This table contains calculated mean nearest-neighbour distance and work function for 11 sheets that contain tantalum. Method: PBEsol. Code: SIESTA 5.4.2.

| crystal | mean nearest-neighbour distance (Å) | work function (eV) |
|---|---|---|
| TaWTe4 | 2.7558 | 5.036 |
| TaBiTe2Se2 | 2.6904 | 5.121 |
| TaSnSe4 | 2.6193 | 5.394 |
| TaWMo2Se8 | 2.5558 | 5.469 |
| TaMoSe4 | 2.5679 | 5.527 |
| TaWSe4 | 2.5671 | 5.541 |
| Ta3Se5S | 2.5370 | 5.593 |
| TaBiSe4 | 2.6345 | 5.638 |
| TaSeS | 2.5053 | 5.689 |
| Ta3SeS5 | 2.4761 | 5.845 |
| TaWS4 | 2.4224 | 5.970 |

Extremes of mean nearest-neighbour distance: maximum 2.7558 Å (TaWTe4), minimum 2.4224 Å (TaWS4). A larger work function mostly goes with a smaller mean nearest-neighbour distance in these crystals. The trend does not hold for TaBiSe4 relative to TaWMo2Se8: work function 5.638 eV against 5.469 eV, mean nearest-neighbour distance 2.6345 Å against 2.5558 Å. The crystal with the larger work function thus has the larger mean nearest-neighbour distance.